Computed density of states near the Fermi level, formation energy and mean nearest-neighbour distance of selected crystals that contain copper

The following density of states near the Fermi level, formation energy and mean nearest-neighbour distance of 7 crystals that contain copper come from calculations I ran in the unnamed code with RPBE.

| crystal | structure | DOS within 0.2 eV of the Fermi level (states/eV per atom) | formation energy (eV/atom) | mean nearest-neighbour distance (Å) |
|---|---|---|---|---|
| CuPt2Mo2 | I4mm | 0.6 | -0.163 | 2.7331 |
| CuAg2Mo2 | I4mm | 0.8 | 0.418 | 2.7110 |
| CuRh2Mo2 | I4mm | 0.8 | -0.052 | 2.7054 |
| Al2CuMo2 | I4mm | 0.7 | -0.032 | 2.6913 |
| TiAlCu2 | P4/mmm | 0.9 | -0.180 | 2.6864 |
| Ni2CuIr3 | P3m1 | 1.3 | 0.092 | 2.6086 |
| CoCuSbP | P3m1 | 0.5 | -0.046 | 2.3941 |

There is no evident tendency linking density of states near the Fermi level and formation energy among these entries.